This section collects Poisson's ratio and transverse speed of sound for 9 crystals of three elements. All values are my own Stillinger-Weber results from LAMMPS 22 Jul 2025.

| crystal | structure | Poisson's ratio | transverse speed of sound (km/s) |
|---|---|---|---|
| Cd4HgS5 | R3m | 0.249 | 2.64 |
| Zn2TeSe | Pmc2_1 | 0.313 | 2.41 |
| Zn3Te2S | I-4m2 | 0.331 | 2.36 |
| Zn4HgS5 | R3m | 0.364 | 2.19 |
| ZnHgSe2 | P6_3mc | 0.331 | 1.80 |
| Zn4HgTe5 | I-4 | 0.334 | 1.74 |
| ZnHg3Te4 | P-43m | 0.342 | 1.45 |
| Hg4Te3S | P-43m | 0.349 | 1.40 |
| Hg5Te4Se | Cm | 0.346 | 1.36 |

Crystals with a higher Poisson's ratio mostly have a lower transverse speed of sound. Zn4HgS5 and ZnHg3Te4 go against this: Zn4HgS5 has the higher Poisson's ratio of the two (0.364 against 0.342), yet its transverse speed of sound is higher (2.19 km/s against 1.45 km/s). The Poisson's ratio is highest for Zn4HgS5 and lowest for Cd4HgS5. With Poisson's ratio values of 0.331 and 0.334, Zn3Te2S and Zn4HgTe5 are almost equal in this respect, yet their transverse speed of sound differs clearly: 2.36 km/s against 1.74 km/s.